Table of electron affinity, ionisation energy and band gap for sheets that contain sulfur

For 9 sheets that contain sulfur, I calculated the electron affinity, ionisation energy and band gap with r2SCAN+rVV10 as implemented in VASP. The results are collected in the following table. The structures used here are those obtained from an earlier relaxation with r2SCAN.

| crystal | electron affinity (eV) | ionisation energy (eV) | band gap (eV) |
|---|---|---|---|
| Hf3Te2Se3S | 4.8 | 5.1 | 0.4 |
| Hf2TeSe2S | 4.8 | 5.3 | 0.5 |
| ZrHfTeSe2S | 5.0 | 5.3 | 0.4 |
| Zr3HfTe2Se4S2 | 5.0 | 5.4 | 0.4 |
| Mo2SeS3 | 4.3 | 6.0 | 1.7 |
| Zr2Se3S | 5.2 | 6.2 | 1.0 |
| PtSnS4 | 5.0 | 6.4 | 1.5 |
| HfPt2SnS8 | 5.3 | 6.6 | 1.3 |
| CdMoSO6 | 5.8 | 9.1 | 3.3 |

I obtain the largest electron affinity for CdMoSO6, with 5.8 eV, and the smallest for Mo2SeS3, with 4.3 eV. Looking at the electron affinities and ionisation energies together, a larger electron affinity is mostly accompanied by a higher ionisation energy. For ZrHfTeSe2S and Mo2SeS3, the trend is reversed: ZrHfTeSe2S has the larger electron affinity of the two (5.0 eV and 4.3 eV), but the ionisation energy of ZrHfTeSe2S (5.3 eV) is lower than that of Mo2SeS3 (6.0 eV). Averaged over the 6 crystals that contain selenium, the electron affinity is 4.8 eV. For the remaining crystals, the mean is 5.4 eV.